Calculations with LDA in GPAW 26.7.0 were carried out for 7 crystals of space group Cmmm, and the resulting formation energy, effective hole mass, density and mean nearest-neighbour distance are collected in the table.

```
crystal,formation energy (eV/atom),hole mass (mₑ),density (g/cm³),mean nearest-neighbour distance (Å)
ZrHfO4,-3.8108,1.9,7.6,2.068
LiGaBr4,-1.2739,1.0,4.6,2.511
Mg6ZnCdS8,-1.3495,0.4,3.5,2.548
BaZr2PbO6,-3.2279,0.5,7.5,2.194
Ta2O5,-3.1737,2.1,7.8,1.916
ZrGeO4,-2.8390,1.7,5.8,1.927
HfSiO4,-3.2783,1.6,7.5,1.840
```

Of all entries, LiGaBr4 has the highest formation energy, at -1.2739 eV/atom, while ZrHfO4 has the lowest formation energy, at -3.8108 eV/atom. A higher density mostly goes together with a lower formation energy in this table. A counterexample is given by Ta2O5 and HfSiO4. Although Ta2O5 has the higher density (7.8 g/cm³ against 7.5 g/cm³), a higher formation energy is obtained for it (-3.1737 eV/atom against -3.2783 eV/atom). Averaged over the 3 crystals that contain zirconium, the formation energy comes to -3.2926 eV/atom, while the other crystals give a mean of -2.2689 eV/atom.